### Crystals of space group P6_3/mmc and their density and minimum direct gap

The density and minimum direct gap shown here for 12 crystals of space group P6_3/mmc were obtained by calculation, with vdW-DF-C09 as the method and SIESTA 5.4.2 as the program. Unlike the other columns, the mean atomic mass needs no calculation beyond the chemical formula.

```
crystal  density (g/cm³)  mean atomic mass (u)  minimum direct gap (eV)
InS                  4.7                  73.4                    0.725
Li3Bi                4.5                  57.4                    0.825
WTe2                 9.7                 146.3                    1.022
Si                   2.3                  28.1                    1.170
MoSe2                7.0                  84.6                    1.441
GaS                  3.9                  50.9                    1.613
AlCuS2               3.5                  38.7                    1.647
MoS2                 5.1                  53.4                    1.719
WS2                  7.9                  82.7                    1.870
LiScO2               2.8                  21.0                    3.722
YAlO3                4.6                  32.8                    3.895
C                    3.5                  12.0                    5.306
```

No crystal in the table exceeds WTe2 in density, which reaches 9.7 g/cm³ there, and none falls below Si, at 2.3 g/cm³. On the whole, crystals with a higher mean atomic mass also have a higher density, though the pattern is not without exceptions. Si does not fit this tendency: its mean atomic mass is higher than that of C (28.1 u against 12.0 u), yet its density is lower (2.3 g/cm³ against 3.5 g/cm³). In Si the atoms are heavier than in C, yet Si is the less dense of the two. The larger volume per atom, 20.61 Å³ against 5.76 Å³, explains this fully, because density is the mean atomic mass over the volume per atom.